# Crystals of space group P1 that contain tin: density, volume per atom and band gap

Calculations with PBEsol in VASP provide the density, volume per atom and band gap of the 20 crystals of space group P1 that contain tin shown in the table below.

| crystal | density (g/cm³) | volume per atom (Å³) | band gap (eV) |
|---|---|---|---|
| Zn2SnPbSb2As2 | 6.16 | 28.629 | 0.0 |
| Sn2Sb2Te5 | 6.39 | 32.322 | 0.0 |
| Si2SnS2O4 | 3.13 | 17.881 | 2.0 |
| Si4Ge4Sn3Pb | 5.23 | 25.565 | 0.0 |
| AuPtGe7Sn | 8.99 | 18.826 | 0.0 |
| GeSnSe3S | 4.57 | 27.875 | 1.3 |
| Mg3Si2Ge2SnN8 | 4.42 | 11.862 | 1.8 |
| MgZn2SnO4 | 5.35 | 13.095 | 1.1 |
| Si6Ge3Sn3N16 | 4.66 | 12.312 | 2.6 |
| Si3Sn5 | 5.51 | 25.554 | 0.0 |
| BaSr3Sn4O8 | 5.91 | 17.628 | 1.6 |
| Be2SiSnSbAs3 | 4.90 | 21.669 | 0.2 |
| HfSi2Ge2Sn3O16 | 3.96 | 17.321 | 3.0 |
| Zn4Si2GeSnN8 | 5.72 | 11.273 | 1.9 |
| Mg2Zn4CdSnO8 | 5.35 | 12.985 | 0.9 |
| ZnCuAgSnSe4 | 5.77 | 24.152 | 0.0 |
| Cd2GeSnAsP3 | 4.99 | 24.290 | 0.3 |
| TiSiSnO6 | 3.66 | 14.659 | 3.3 |
| SnO2 | 3.10 | 26.912 | 2.3 |
| Mg4ZrSi2SnN8 | 4.02 | 12.269 | 2.5 |

Crystals with a higher density tend, on the whole, to have a smaller band gap. BaSr3Sn4O8 departs from this trend. Its density is higher than that of Si4Ge4Sn3Pb (5.91 g/cm³ against 5.23 g/cm³), yet its band gap is larger (1.6 eV against 0.0 eV). For Zn4Si2GeSnN8 and ZnCuAgSnSe4 the density is practically the same (5.72 g/cm³ and 5.77 g/cm³), whereas the band gap is not (1.9 eV and 0.0 eV).

It is generally found that PBEsol yields band gaps smaller than those measured. A calculation of this type says nothing about whether a given crystal can be made, and some of those listed here exist only on paper.